For 6 sheets that contain sulfur, the band gap and layer spacing were calculated at the PBE+D3(BJ) level using VASP. The results are collected in the following table.

| crystal | form | band gap (eV) | layer spacing (Å) |
|---|---|---|---|
| Bi2Sb2TeSe3S2 | 2 layers | 0.388 | 9.5759 |
| HfTiSe3S | 2 layers | 0.000 | 5.9546 |
| SnS2 | turned 180°, S over a deeper S | 1.448 | 5.8556 |
| TaTeS | 3 layers | 0.000 | 6.3335 |
| Mo3Te2S4 | 2 layers | 0.477 | 6.3816 |
| NbS2 | parallel, S over Nb | 0.000 | 5.9351 |

Of all entries, Bi2Sb2TeSe3S2 has the largest layer spacing (9.5759 Å) and SnS2 the smallest (5.8556 Å). Knowing the band gap of a crystal in this table says little about its layer spacing.